## Crystals of space group I-4: elastic constant C13 and elastic constant C33

Calculated values of elastic constant C13 and elastic constant C33 for 10 crystals of space group I-4 are collected in the table. The calculations used MACE-MPA-0 in MACE.

| crystal | C13 (GPa) | C33 (GPa) |
|---|---|---|
| ZrHfSiGeSe8 | 46.7 | 83 |
| HfZnCu2Se4 | 49.0 | 71 |
| LuScTa2O8 | 62.1 | 212 |
| Ga4InN5 | 114.3 | 212 |
| MgCu4O5 | 119.4 | 108 |
| Li2CdSiSe4 | 26.7 | 44 |
| AlNO4 | 55.8 | 105 |
| Mg4SiSnO8 | 84.0 | 144 |
| Ga4InSb5 | 37.9 | 67 |
| ZrWS4 | 18.3 | 28 |

For the 3 crystals that contain selenium, the mean elastic constant C33 comes to 66 GPa. The other crystals give a mean of 125 GPa. Crystals with a higher elastic constant C33 mostly have a higher elastic constant C13 as well, though not without exceptions. Against the trend, the elastic constant C13 of LuScTa2O8 (62.1 GPa) is lower than that of MgCu4O5 (119.4 GPa), even though the elastic constant C33 of LuScTa2O8 is higher, 212 GPa against 108 GPa.